# Films with (10-10) faces: calculated surface energy and work function

For this exercise we took 14 films with (10-10) faces and calculated their surface energy and work function with LDA, using GPAW. The results are in the table.

```
crystal         crystal structure    film  surface energy (J/m²)  work function (eV)
YMgGa(10-10)                P-62m   6.2 Å                   1.50                3.24
ZrTiN2(10-10)                R-3m   3.6 Å                   3.10                3.27
Zr2HfN3(10-10)              P-3m1   8.3 Å                   3.10                4.01
Mg2ZnO3(10-10)              P-3m1   7.7 Å                   2.91                4.25
Nb2GaC(10-10)            P6_3/mmc   8.0 Å                   3.14                4.43
AgAuSn2(10-10)              P-3m1   7.4 Å                   0.84                4.44
CuPtSn2(10-10)              P-3m1  14.1 Å                   1.12                4.60
CuSn(10-10)             NiAs type  10.6 Å                   1.06                4.60
WN(10-10)                wurtzite   7.5 Å                   1.77                4.64
TaMoN2(10-10)               P-3m1   4.9 Å                   2.38                4.92
LiFeS2(10-10)               P-3m1   5.8 Å                   0.53                5.08
Ag2F(10-10)             CdI2 type   7.5 Å                   0.94                5.17
Ru(10-10)                     hcp   7.0 Å                   3.51                5.18
CoPd(10-10)                 P-3m1   6.8 Å                   2.12                5.37
```

We also compared the work function with the surface energy, but in this table the two showed no clear relation. Looking down the surface energy column, we found the largest value for Ru(10-10) (3.51 J/m²) and the smallest for LiFeS2(10-10) (0.53 J/m²).